**Computed surface energy, density of states near the Fermi level and work function of films that contain molybdenum**

Here we gather the calculated surface energy, density of states near the Fermi level and work function of 7 films that contain molybdenum. Every value was obtained with PBEsol using Quantum ESPRESSO.

\begin{tabular}{lrrrrr}
\hline
crystal & crystal structure & film & surface energy (J/m²) & DOS within 0.2 eV of the Fermi level (states/eV per atom) & work function (eV) \\
\hline
NbWMo(11-20) & P3m1 & 4.5 Å & 3.0 & 1.14 & 4.50 \\
MoAs(110) & I4\_1md & 5.9 Å & 1.8 & 0.73 & 4.53 \\
MoP(11-20) & WC type & 9.6 Å & 2.7 & 0.90 & 4.61 \\
ScGa4Mo2(101) & I4/mmm & 12.3 Å & 1.6 & 0.42 & 4.62 \\
WMo(001) & Pmmm & 15.6 Å & 3.3 & 0.65 & 4.74 \\
WMo2Si6(001) & Immm & 4.8 Å & 2.9 & 0.81 & 4.82 \\
WMoB4(11-20) & R3m & 4.5 Å & 3.3 & 0.26 & 5.04 \\
\hline
\end{tabular}

If we order the crystals by density of states near the Fermi level, we see that those with a higher density of states near the Fermi level mostly have a smaller work function, though not in every case. Compare WMo2Si6(001) with ScGa4Mo2(101): WMo2Si6(001) has the higher density of states near the Fermi level, 0.81 states/eV per atom against 0.42 states/eV per atom, while its work function of 4.82 eV is larger than the 4.62 eV of ScGa4Mo2(101).